## Crystals that contain tellurium, calculated formation energies

The 14 crystals that contain tellurium in the table come with their formation energies. These are PBEsol results from VASP 6.6.1. The mean atomic mass follows directly from each formula.

\begin{tabular}{lrr}
\hline
crystal & formation energy (eV/atom) & mean atomic mass (u) \\
\hline
Mg3Te2Se (P3m1) & -0.94 & 67.8 \\
Sc2GeTe2S2 (I-4m2) & -0.99 & 68.8 \\
Zn6Te3Se2S (P31m) & -0.51 & 80.4 \\
LiGa2CuTe4 (I-4) & -0.40 & 90.0 \\
Ti2Te3 (P-31c) & -0.76 & 95.7 \\
MgGeTe3 (Pm) & -0.26 & 95.9 \\
Hf2TeN2 (P-3m1) & -1.58 & 102.5 \\
Ge2BiSb3Te5Se3 (Cm) & -0.08 & 113.9 \\
Cd4Te3Se (P3m1) & -0.41 & 113.9 \\
Cd5HgTe4Se2 (P3m1) & -0.37 & 119.2 \\
BiSb3Te4Se2 (Cm) & -0.18 & 124.3 \\
Bi2Sb2Te5S (Cm) & -0.17 & 133.2 \\
CdAu2GeTe4 (Amm2) & -0.04 & 136.2 \\
Bi2TeSe2 (I-4m2) & -0.05 & 140.7 \\
\hline
\end{tabular}

- Of all entries, CdAu2GeTe4 has the highest formation energy, −0.04 eV/atom. Hf2TeN2 has the lowest one, −1.58 eV/atom.
- A higher mean atomic mass mostly goes with a higher formation energy here.
- Hf2TeN2 breaks the pattern when set beside Zn6Te3Se2S. Its mean atomic mass is higher (102.5 u against 80.4 u). Its formation energy, however, is lower (−1.58 eV/atom against −0.51 eV/atom).
- Likewise, Cd4Te3Se and MgGeTe3 do not follow the tendency. The mean atomic mass is higher for Cd4Te3Se (113.9 u) than for MgGeTe3 (95.9 u). The formation energy of Cd4Te3Se is nonetheless lower (−0.41 eV/atom vs. −0.26 eV/atom).
- The 4 crystals that contain bismuth have a mean formation energy of −0.12 eV/atom. The others average −0.63 eV/atom.